For 16 crystals that contain arsenic, the band gaps were computed with HSE06@PBE in GPAW. The table shows them. These values rest on structures relaxed with r2SCAN. The mean atomic mass column comes from the formula, not from the calculations.

| crystal | mean atomic mass (u) | band gap (eV) |
|---|---|---|
| Na2AsPH8O10 (Pm) | 14.54 | 6.4 |
| Na6AsPO8 (P23) | 23.24 | 5.3 |
| Al2BAsP2 (I-4m2) | 33.61 | 1.5 |
| Al4AsP3 (Cm) | 34.47 | 2.2 |
| B12BiSb2As3P6 (Pm) | 41.37 | 1.2 |
| Al2Ga2AsP3 (Cm) | 45.16 | 2.1 |
| Si3As3N (P6_3/m) | 46.15 | 0.8 |
| Al8In2As5P5 (Cm) | 48.75 | 1.8 |
| CsRb3As4O8 (Pm) | 51.06 | 5.2 |
| Al4SbAs3 (P-43m) | 56.81 | 1.3 |
| Ga2InAsP2 (Cm) | 65.19 | 1.6 |
| Ga7BAs8 (Pm) | 68.64 | 1.1 |
| MgSnAs2 (I-42d) | 73.21 | 1.2 |
| Sr3As4 (Fdd2) | 80.36 | 1.2 |
| AlIn4As4P (Cm) | 81.69 | 0.8 |
| Al4Bi2SbAs (P-42m) | 90.32 | 0.9 |

Averaged over the 3 crystals that contain oxygen, the band gap is 5.6 eV, against 1.4 eV for the rest. Crystals with a larger band gap mostly have a lower mean atomic mass, though not without exceptions. CsRb3As4O8 and Al2BAsP2 go against this. The band gap of CsRb3As4O8 is larger (5.2 eV against 1.5 eV), but its mean atomic mass is higher (51.06 u against 33.61 u). These results say nothing about whether every crystal here can be made, and some exist only on paper.